The entries in the table are the band gap and net spin moment per atom of 14 crystals that contain bromine, computed with HSE06 in VASP. The crystal structures used here had been relaxed beforehand with rev-vdW-DF2. The mean atomic mass in the table is not a result of the calculations but follows directly from the chemical formula.

| crystal | band gap (eV) | mean atomic mass (u) | net moment per atom (μB) |
|---|---|---|---|
| Mn2As3P2BrCl2 (Cm) | 0.0 | 54.74 | 0.87 |
| CrGaS2Br2 (Pmm2) | 1.6 | 57.61 | 0.50 |
| Cr2PIBr2 (Pmm2) | 0.0 | 70.28 | 1.00 |
| CrBr2 (P-1) | 2.9 | 70.60 | 0.00 |
| NiBr2 (R-3m) | 3.1 | 72.83 | 0.67 |
| CoBr2 (CdI2 type) | 3.3 | 72.91 | 1.00 |
| CrBr3 (R-3) | 2.9 | 72.93 | 0.75 |
| VFeBr6 (R3) | 0.0 | 73.28 | 0.87 |
| MnZnBr4 (P2/m) | 3.7 | 73.32 | 0.83 |
| CuBr2 (CdI2 type) | 0.0 | 74.45 | 0.33 |
| CrInBr3 (P2_1/c) | 2.4 | 81.31 | 0.80 |
| TiIrBr6 (C2/c) | 2.1 | 89.94 | 0.12 |
| TiMnIr2Br12 (C2) | 1.7 | 90.38 | 0.31 |
| MnIrBr6 (C2/c) | 0.4 | 90.82 | 0.50 |

TiIrBr6 and MnIrBr6 have nearly the same mean atomic mass (89.94 u and 90.82 u), but clearly different values of band gap, 2.1 eV and 0.4 eV. No clear trend links the mean atomic mass to the band gap among the entries listed.